# Density and formation energy for a set of crystals that contain nitrogen

In this example we computed the density and formation energy of 13 crystals that contain nitrogen. Every calculation used PBE+D3 and was run in CP2K 2026.2.

| crystal | structure | density (g/cm³) | formation energy (eV/atom) |
|---|---|---|---|
| La5AsN4 | C2/m | 6.59 | -1.32 |
| Al2InN3 | Cm | 4.82 | -0.95 |
| InB6N7 | Fmm2 | 3.20 | -0.86 |
| GaBPN | P3m1 | 4.39 | -0.48 |
| Ga3InN4 | Amm2 | 6.19 | -0.37 |
| InBPN | P3m1 | 5.07 | -0.20 |
| GaIn2N3 | P3m1 | 6.47 | -0.11 |
| ZnGeN2 | R3m | 5.78 | -0.09 |
| In3As2N | Imm2 | 5.86 | -0.07 |
| Ga2BiN3 | Imm2 | 7.52 | 0.02 |
| GaN | NiAs type | 7.01 | 0.02 |
| MgTl2N2 | R-3m | 9.47 | 0.24 |
| CdSnN2 | P-4m2 | 6.67 | 0.24 |

Next we compared the density with the formation energy. Crystals with a higher density mostly had a higher formation energy as well, though not in every case. The trend breaks for La5AsN4 and InBPN. Although the density of La5AsN4 is higher (6.59 g/cm³, compared with 5.07 g/cm³ for InBPN), the formation energy of La5AsN4 is lower (-1.32 eV/atom, compared with -0.20 eV/atom).